**Crystals that contain barium: computed formation energy, band gap, density and mean nearest-neighbour distance**

Here are the calculated formation energy, band gap, density and mean nearest-neighbour distance for 10 crystals that contain barium, obtained with r2SCAN+rVV10 in the unnamed plane-wave code.

| crystal | structure | formation energy (eV/atom) | band gap (eV) | density (g/cm³) | mean nearest-neighbour distance (Å) |
|---|---|---|---|---|---|
| BaCl2 | Pnma | -3.03 | 5.446 | 4.0 | 3.1109 |
| Ba4Zr5PbO15 | Cmmm | -3.48 | 3.834 | 6.6 | 2.2616 |
| Ba2NbInO6 | P4/mmm | -2.91 | 0.382 | 6.7 | 2.1778 |
| BaTi2PbO6 | Imm2 | -3.05 | 2.566 | 7.1 | 2.0232 |
| BaSi2 | P4_332 | -0.47 | 0.153 | 4.2 | 2.7559 |
| BaFe2As2 | I4/mmm | -0.45 | 0.000 | 6.9 | 2.5086 |
| BaHgO2 | R-3m | -1.79 | 2.858 | 6.6 | 2.1405 |
| BaMg2As2 | P-3m1 | -1.15 | 1.406 | 4.2 | 2.8259 |
| BaNiF6 | R-3m | -2.82 | 2.185 | 4.9 | 1.8981 |
| Ba4Zr5SnO15 | Cmmm | -3.44 | 3.501 | 6.2 | 2.2594 |

On the whole, the band gap is smaller where the formation energy is higher. Compare BaCl2 with Ba4Zr5SnO15: formation energy -3.03 eV/atom against -3.44 eV/atom, band gap 5.446 eV against 3.501 eV. The formation energy of BaCl2 is higher, and still its band gap is larger. Close in formation energy (-3.03 eV/atom for BaCl2, -3.05 eV/atom for BaTi2PbO6), the two differ clearly in band gap: 5.446 eV and 2.566 eV. BaFe2As2 has the highest formation energy in the table (-0.45 eV/atom). The lowest formation energy belongs to Ba4Zr5PbO15 (-3.48 eV/atom).